**Tabulated band gap and volume per atom of crystals that contain aluminium**

The table below lists the band gap and volume per atom of 15 crystals that contain aluminium, as calculated with WC in GPAW 26.7.0. Unlike the other columns, the mean atomic mass derives from the chemical formula alone.

```
crystal             band gap (eV)  volume per atom (Å³)  mean atomic mass (u)
AlSb (zinc blende)           1.14                29.079                    74
GaAlSb2 (P3m1)               0.18                28.843                    85
AlAgTe2 (P3m1)               0.00                26.105                    98
AlGa2SbAs2 (P3m1)            0.00                24.862                    73
Al2TeS2 (I4_1md)             2.56                24.861                    49
Y6AlPbC2 (P4/mmm)            0.00                22.716                    79
YAl2 (cubic Laves)           0.00                19.865                    48
MgAlSi4 (P2/m)               0.00                18.242                    27
Al2Ru (P4/mmm)               0.00                16.656                    52
AlAg (Pmma)                  0.00                16.323                    67
Al5W (P6_322)                0.00                15.229                    53
AlFe3 (Fm-3m)                0.00                11.497                    49
AlCo (CsCl type)             0.00                11.366                    43
AlCo3C (Pm-3m)               0.00                10.094                    43
Al3InN4 (Pmmm)               2.53                 9.520                    31
```

At 29.079 Å³, the volume per atom of AlSb is the largest in this set. That of Al3InN4, at 9.520 Å³, is the smallest. In general, crystals with a larger volume per atom also have a higher mean atomic mass, although the relation is not strict. The tendency is not followed by YAl2 and Al5W. Here YAl2 has the larger volume per atom, 19.865 Å³ compared with 15.229 Å³, while its mean atomic mass of 48 u is lower than the value of 53 u for Al5W. A mean volume per atom of 27.595 Å³ is obtained for the 3 crystals that contain antimony, against 16.873 Å³ for all others.